# Defect formation energy and density of states near the Fermi level of point defects in crystals that contain tin from calculation

Listed below are 10 point defects in crystals that contain tin with their defect formation energy and density of states near the Fermi level, all calculated with PBE in VASP.

| crystal | crystal structure | defect | defect formation energy (eV) | DOS within 0.4 eV of the Fermi level (states/eV per atom) |
|---|---|---|---|---|
| LuNi4Sn | F-43m | Sn vacancy, cell of 23 atoms | 1.4 | 0.9 |
| LiRuSn4 | I4/mcm | Li-on-Sn antisite, cell of 24 atoms | 0.4 | 0.4 |
| Ge2Sn | P-3m1 | Ge vacancy (next to 3 Ge and 1 Sn), cell of 23 atoms | 0.4 | 0.3 |
| AgSnSe2 | R-3m | Se-on-Sn antisite, cell of 28 atoms | 1.7 | 0.3 |
| Ag6SnSb | Pmm2 | Sb-on-Ag antisite (site 3 of 4), cell of 32 atoms | 0.9 | 0.3 |
| Si2GeSn | P3m1 | Sn vacancy, cell of 35 atoms | 1.3 | 0.2 |
| Si6SnC | R3m | C vacancy, cell of 31 atoms | -0.9 | 0.2 |
| SiGe4Sn3 | P3m1 | Ge vacancy (site 3 of 4), cell of 31 atoms | 1.4 | 0.2 |
| Ge3Sn | P3m1 | Sn interstitial, cell of 33 atoms | 0.7 | 0.2 |
| Si10SnC | Cm | Si vacancy (site 7 of 10), cell of 23 atoms | 2.2 | 0.2 |

Sorted by density of states near the Fermi level, the crystals fall in no recognizable order of defect formation energy. The Si vacancy in Si10SnC has the highest defect formation energy in the table, at 2.2 eV, and the C vacancy in Si6SnC the lowest, at -0.9 eV.

The defects are neutral, and their energies are for atoms exchanged with the pure elements.